Calculated values of change in volume per atom, substitution energy and distance to the site's neighbours for 16 palladium-doped crystals are collected in the table. All calculations used r2SCAN and were run in VASP 6.6.1.

| crystal | crystal structure | defect | change in volume (%) | substitution energy (eV) | mean distance to neighbours (Å) |
|---|---|---|---|---|---|
| LiTaO3 | R3c | Pd-doped, cell of 40 atoms | 2.331 | 5.632 | 2.34 |
| Co2NiS4 | spinel | Pd-doped, cell of 28 atoms | 1.988 | 0.589 | 2.29 |
| PtRu2 | R32 | Pd-doped, cell of 24 atoms | 0.496 | 0.537 | 2.74 |
| Al2Cu | CdI2 type | Pd-doped, cell of 27 atoms | 0.478 | -1.441 | 2.72 |
| Hf3N4 | I-43d | Pd-doped, cell of 28 atoms | 0.459 | 8.378 | 2.39 |
| NbN | WC type | Pd-doped, cell of 36 atoms | 0.231 | 4.205 | 2.39 |
| TaNbRu6 | P4/mmm | Pd-doped, cell of 32 atoms | 0.131 | -0.394 | 2.76 |
| ScAl | CsCl type | Pd-doped, cell of 32 atoms | 0.002 | -0.703 | 2.90 |
| In2Pt | antifluorite | Pd-doped, cell of 24 atoms | -0.052 | 0.380 | 2.77 |
| Pt | fcc | Pd-doped, cell of 27 atoms | -0.130 | -0.124 | 2.78 |
| ZrAu2 | I4/mmm | Pd-doped, cell of 27 atoms | -0.472 | -0.657 | 2.90 |
| Al5Ag | C2/m | Pd-doped, cell of 36 atoms | -0.868 | -1.746 | 2.80 |
| CdSe | wurtzite | Pd-doped, cell of 36 atoms | -0.960 | 2.417 | 2.53 |
| HgS | zinc blende | Pd-doped, cell of 32 atoms | -1.480 | 1.028 | 2.39 |
| InP | zinc blende | Pd-doped, cell of 32 atoms | -1.569 | 1.991 | 2.37 |
| Au2P3 | C2/m | Pd-doped, cell of 30 atoms | -1.886 | 0.093 | 2.32 |

Between the change in volume per atom and the substitution energy of these crystals there is no clear connection. The change in volume per atom ranges from -1.886 % for Pd-doped Au2P3 to 2.331 % for Pd-doped LiTaO3.

Energies are for neutral defects, with the pure elements as the source and sink of exchanged atoms.